**Distance to the site's neighbours and change in volume per atom of point defects in crystals that contain nitrogen**

The table lists the distance to the site's neighbours and change in volume per atom of 12 point defects in crystals that contain nitrogen. All values were calculated with PET-OMat-S in UPET 0.3.1.

| crystal | crystal structure | defect | mean distance to neighbours (Å) | change in volume (%) |
|---|---|---|---|---|
| Hf2CN | R-3m | 25% Ti | 2.2227 | -4.26 |
| Nb3CN2 | I4/mmm | 3.7% Ta | 2.1807 | -0.09 |
| Ga2InN3 | P6_3mc | Mn-doped, cell of 36 atoms | 2.0213 | 0.25 |
| ZnSiN2 | P3m1 | 11.1% Ag | 2.1795 | 0.92 |
| Si3Ge3N8 | R3 | C-doped, cell of 28 atoms | 1.8694 | 1.00 |
| Al3PN2 | P3m1 | Sc-doped, cell of 36 atoms | 2.1549 | 1.81 |
| Ga3AlN4 | P3m1 | 16.7% Sn | 2.0829 | 1.83 |
| AlGaInN3 | P3m1 | 16.7% C | 2.0457 | 2.00 |
| Al3B4N7 | R3m | 14.3% C | 1.9392 | 3.65 |
| Ti5C2N3 | I4/mmm | 20% Hf | 2.2082 | 5.18 |
| Si2GeN4 | Pm | 25% Sb | 2.0676 | 8.14 |
| Ti2NbCN2 | Immm | 25% P | 2.4192 | 9.78 |

No clear connection between the distance to the site's neighbours and the change in volume per atom appeared in these data. The distance to the site's neighbours was about the same for Ga3AlN4 with 16.7% Sn (2.0829 Å) and Si2GeN4 with 25% Sb (2.0676 Å), while the change in volume per atom was not: 1.83 % for Ga3AlN4 with 16.7% Sn, 8.14 % for Si2GeN4 with 25% Sb. The mean distance to the site's neighbours was 2.2577 Å for the 4 crystals that contain carbon and 2.0451 Å for the rest. Ti2NbCN2 with 25% P came out with the largest distance to the site's neighbours (2.4192 Å), while C-doped Si3Ge3N8 had the smallest (1.8694 Å).